We calculate the mean nearest-neighbour distance and formation energy of 6 crystals that contain actinium with PET-OMat-S, using UPET, and collect the results below.

```
crystal      structure  mean nearest-neighbour distance (Å)  formation energy (eV/atom)
Ac3In         P6_3/mmc                                 3.64                     -0.1801
Ac4LiHgGe2        R-3m                                 3.38                     -0.4187
Ac3La       Cu3Au type                                 3.93                      0.0092
Ac4MgHgGe2        R-3m                                 3.42                     -0.3999
Ac3Si         P6_3/mmc                                 3.45                     -0.0547
Ac2ZnHg        Heusler                                 3.45                     -0.3540
```

Ac3La has the highest formation energy in the table, at 0.0092 eV/atom, and Ac4LiHgGe2 the lowest, at -0.4187 eV/atom. The formation energy and the mean nearest-neighbour distance mostly increase together across the table. One exception is Ac3Si compared with Ac3In. Its formation energy is higher (-0.0547 eV/atom against -0.1801 eV/atom), while its mean nearest-neighbour distance is smaller (3.45 Å against 3.64 Å).